### Computed change in volume per atom and substitution energy of point defects in crystals that contain silicon

Below are 8 point defects in crystals that contain silicon. For each one, the table shows the change in volume per atom and substitution energy that come out of our r2SCAN calculations in VASP 6.6.1.

```
crystal   crystal structure                      defect  change in volume (%)  substitution energy (eV)
SiC                wurtzite  Se-doped, cell of 36 atoms                  2.60                      6.61
Si7Sn                  P3m1  In-doped, cell of 32 atoms                  1.67                      0.88
CaSi2                  R-3m  Sr-doped, cell of 24 atoms                  1.38                      0.14
HfTi3Si8               C222  As-doped, cell of 36 atoms                  0.46                     -0.13
Mg2Si          antifluorite  As-doped, cell of 24 atoms                 -0.06                     -1.03
SrSi2                P4_132  La-doped, cell of 48 atoms                 -0.24                     -0.15
WSi2                 I4/mmm  Be-doped, cell of 27 atoms                 -0.74                      0.53
Ge2SiN4                 R3m   B-doped, cell of 28 atoms                 -1.90                      4.03
```

Se-doped SiC has the highest substitution energy in the table, 6.61 eV, and As-doped Mg2Si has the lowest, -1.03 eV. Knowing the substitution energy of a crystal here tells us little about its change in volume per atom.

All defects here carry no charge. Their energies refer to atoms exchanged with the pure elements.